# Minimum optical phonon frequency and bulk modulus of crystals of space group Immm

This table lists the minimum optical phonon frequency and bulk modulus of 12 crystals of space group Immm, which I calculated with PET-OMat-S in UPET 0.3.1.

```
crystal	min. optical phonon at Γ (cm⁻¹)	bulk modulus (GPa)
Sc4InN5	116	186.80
Mn2Fe3	110	150.98
ZnCd2NiF8	37	88.96
ReW3	79	302.54
Fe2Ni3	116	182.96
Ti2MoN3	-170	277.67
Ni2W3	52	241.46
MoB4	392	248.41
Ta3Nb2C5	86	304.62
Ta2NbV2C5	95	292.08
Ni2Cu3	108	167.28
Y2ScN3	-67	163.41
```

In this table MoB4 reaches the highest minimum optical phonon frequency, 392 cm⁻¹, while Ti2MoN3 has the lowest minimum optical phonon frequency, −170 cm⁻¹. In this table I see no clear relation between the bulk modulus and the minimum optical phonon frequency.

In this table, a negative frequency stands for an imaginary one. An imaginary frequency means that the structure is not stable in this form.